**The volume per atom and net spin moment per atom of crystals of three elements**

For 9 crystals of three elements, the volume per atom and net spin moment per atom were computed with rev-vdW-DF2 in VASP 6.6.1, and the results appear in the table.

```
crystal    structure  volume per atom (Å³)  net moment per atom (μB)
CoBi2Se4        R-3m                 24.24                     0.143
FeRuCl6           R3                 21.71                     0.498
NbCrSe4       Pmn2_1                 21.36                     0.404
NiPSe3          C2/m                 21.11                     0.000
CrFeCl4           Cm                 21.02                     1.312
Mn2BiP2     P6_3/mmc                 16.93                     0.887
Co3Ag2F8        R-3m                 14.15                     0.692
HfVCo2        P4/mmm                 13.69                     0.753
Co3Ni3Pt2       P4mm                 11.96                     0.994
```

The largest net spin moment per atom belonged to CrFeCl4 (1.312 μB), the smallest to NiPSe3 (0.000 μB). Broadly, the crystals with the larger volumes per atom were those with the smaller net spin moments per atom.

A counterexample came from CrFeCl4 and HfVCo2: with 21.02 Å³ the volume per atom of CrFeCl4 was larger than the 13.69 Å³ of HfVCo2, but its net spin moment per atom of 1.312 μB was larger than 0.753 μB. Averaged over the 3 crystals that contain selenium, the net spin moment per atom came to 0.182 μB. For the others it was 0.856 μB. Similar volumes per atom did not mean similar net spin moments per atom: NbCrSe4 and CrFeCl4 had 21.36 Å³ and 21.02 Å³, but 0.404 μB and 1.312 μB.